## Data on band gap and shear modulus for crystals of space group Imma that contain silicon

For each of 6 crystals of space group Imma that contain silicon, the table gives band gap and shear modulus. The values come from calculations with PBEsol, carried out in the unnamed code. As a rule, PBEsol gives band gaps smaller than those measured.

<table>
<tr><th>crystal</th><th>band gap (eV)</th><th>shear modulus (GPa)</th></tr>
<tr><td>WMoSi4</td><td>0.00</td><td>196.3</td></tr>
<tr><td>Si2Ge</td><td>0.37</td><td>58.0</td></tr>
<tr><td>Si2Sn</td><td>0.00</td><td>37.5</td></tr>
<tr><td>MgZnSiS4</td><td>0.38</td><td>27.1</td></tr>
<tr><td>Ca3SiS</td><td>0.60</td><td>17.3</td></tr>
<tr><td>Ca3SiSe</td><td>0.42</td><td>13.0</td></tr>
</table>

Where the shear modulus is higher, the band gap is mostly smaller. The tendency does not hold in every case. Compare Si2Ge and Si2Sn: the former has the higher shear modulus (58.0 GPa against 37.5 GPa), but its band gap is larger (0.37 eV against 0.00 eV).